## A table of point defects in crystals that contain platinum: defect formation energy and outward shift of the neighbours

What follows is a set of 8 point defects in crystals that contain platinum, with the defect formation energy and outward shift of the neighbours of each worked out by calculation with r2SCAN+rVV10 in VASP.

```
crystal,crystal structure,defect,defect formation energy (eV),mean outward shift of neighbours (Å)
Pt3Se4S2,C2/m,"Pt-on-S antisite, cell of 27 atoms",1.25,-0.2
ZrPtTeS3,P3m1,"S-on-Te antisite, cell of 24 atoms",-0.41,-0.1
PtSeS,P3m1,"Pt-on-Se antisite (site 2 of 3), cell of 36 atoms",1.16,-0.1
PtSnSe4,P2/m,"Pt-on-Se antisite (next to 2 Pt and 1 Sn), cell of 24 atoms",1.53,-0.1
Pt3Te2Se2S2,P3m1,"Se vacancy (site 2 of 2), cell of 35 atoms",2.07,0.0
PtTeSe,P3m1,"Te vacancy, cell of 26 atoms",2.28,0.0
PtTe,R-3m,"Te vacancy, cell of 27 atoms",1.68,0.0
PtSnSe2S2,Pm,"S vacancy (next to 1 Pt and 2 Sn), cell of 23 atoms",2.09,0.1
```

The defect formation energy and the outward shift of the neighbours move together for most of these crystals, a higher defect formation energy generally coming with a larger outward shift of the neighbours. The comparison of the Pt-on-S antisite in Pt3Se4S2 with the S-on-Te antisite in ZrPtTeS3 goes against the trend. With 1.25 eV to −0.41 eV, the Pt-on-S antisite in Pt3Se4S2 has the higher defect formation energy, but with −0.2 Å to −0.1 Å, its outward shift of the neighbours is the smaller of the two. The defect formation energy spans the range from −0.41 eV for the S-on-Te antisite in ZrPtTeS3 to 2.28 eV for the Te vacancy in PtTeSe.